We report the density, degree of spin polarisation near the Fermi level and volume per atom of 7 crystals that contain oxygen. All values were computed with MS2 in VASP.

| crystal | density (g/cm³) | degree of spin polarisation (%) | volume per atom (Å³) |
|---|---|---|---|
| BaFeO3 (cubic perovskite) | 6.692 | 19 | 11.97 |
| Ba2NbRuO6 (P4/mmm) | 6.960 | 74 | 13.47 |
| VO (P-62m) | 5.624 | 78 | 9.88 |
| SrRuO3 (cubic perovskite) | 6.391 | 88 | 12.30 |
| TaRuPb2O6 (P4/mmm) | 10.210 | 90 | 12.89 |
| BaCrO3 (cubic perovskite) | 6.607 | 100 | 11.93 |
| PrO2 (fluorite) | 7.310 | 100 | 13.09 |

A similar density does not imply a similar degree of spin polarisation near the Fermi level here. BaFeO3 and BaCrO3 have densities of 6.692 g/cm³ and 6.607 g/cm³ but degrees of spin polarisation near the Fermi level of 19 % and 100 %. The table gives no clear link between the density and the degree of spin polarisation near the Fermi level. For the 3 crystals that contain barium, the degree of spin polarisation near the Fermi level averages 64 %. For the others, it averages 89 %.